Maximum gap near the Fermi level, distance to the site's neighbours and change in volume per atom of point defects in crystals that contain selenium, calculated values

The table below gives the maximum gap near the Fermi level, distance to the site's neighbours and change in volume per atom of 12 point defects in crystals that contain selenium, as calculated with PBE+D3(BJ) in GPAW.

```
crystal     crystal structure                                                                defect  max. gap near the Fermi level (eV)  mean distance to neighbours (Å)  change in volume (%)
ZrHf3Se4S4               P3m1                                             P-doped, cell of 36 atoms                               0.391                             2.53                 -1.10
WMo3TeSe7                  Cm                                            As-doped, cell of 24 atoms                               0.373                             2.53                 -1.09
GaInSe2                 P-3m1                    12.5% Fe, −1.2% biaxial strain in the (0001) plane                               0.231                             2.43                 -0.99
GaSe                 P6_3/mmc  Si-doped, −0.8% biaxial strain in the (0001) plane, cell of 32 atoms                               0.751                             2.39                 -0.97
ZnSe                 wurtzite                      16.7% Cu, +2% biaxial strain in the (0001) plane                               1.078                             2.42                 -0.69
Ga2TeSe                  P3m1                                            Cd-doped, cell of 32 atoms                               0.203                             2.71                 -0.39
WSeS                     P3m1                                            Mo-doped, cell of 36 atoms                               0.714                             2.42                 -0.06
GeSn4Se5S5               P3m1                                                              6.67% Cl                               0.203                             2.78                  0.77
MoSeS                      Pm                                             I-doped, cell of 24 atoms                               0.487                             2.77                  1.82
Sn2SeS3                  P3m1                      8.33% Br, −1% biaxial strain in the (0001) plane                               0.513                             2.85                  1.96
Se                     P3_221                                                              5.56% Te                               0.226                             2.62                  1.96
In4Se3S                  P3m1                                             I-doped, cell of 32 atoms                               0.406                             2.97                  2.65
```

As a rule, the distance to the site's neighbours and the change in volume per atom rise together in this table, although individual crystals may depart from this. Compare P-doped ZrHf3Se4S4 and Si-doped GaSe: the distance to the site's neighbours is larger for P-doped ZrHf3Se4S4 (2.53 Å against 2.39 Å), whereas the change in volume per atom of P-doped ZrHf3Se4S4 is smaller (-1.10 % against -0.97 %). This does not follow the tendency. At the upper end of the range in distance to the site's neighbours stands I-doped In4Se3S, with 2.97 Å. At the lower end stands Si-doped GaSe, with 2.39 Å.